The table lists the density, band gap and lattice parameter a of 9 crystals with the rutile structure, calculated with PBE in the unnamed plane-wave code. The mean atomic mass is not a result of the calculations but follows directly from the chemical formula.

```
crystal  density (g/cm³)  band gap (eV)  mean atomic mass (u)   a (Å)
TaO2                 9.8           0.00                    71  4.9972
RuSn2                7.7           0.00                   113  6.6312
NbO2                 5.8           0.00                    42  4.9643
PdF2                 5.6           0.00                    48  4.9147
Ti2N                 4.9           0.00                    37  4.9528
VO2                  4.6           0.00                    28  4.5839
FeF2                 4.2           0.42                    31  4.7270
MnF2                 3.8           2.23                    31  4.9363
CaBr2                3.2           4.45                    67  6.8674
```

- Across the table, lattice parameter a and mean atomic mass tend to increase together: crystals with a larger lattice parameter a mostly have a higher mean atomic mass.
- The tendency does not hold for Ti2N relative to PdF2: with 4.9528 Å against 4.9147 Å, Ti2N has the larger lattice parameter a, but its mean atomic mass of 37 u is lower than that of PdF2, 48 u.
- For VO2 4.5839 Å, NbO2 4.9643 Å, TaO2 4.9972 Å, which differ only in one element taken down a group, the lattice parameter a grows steadily.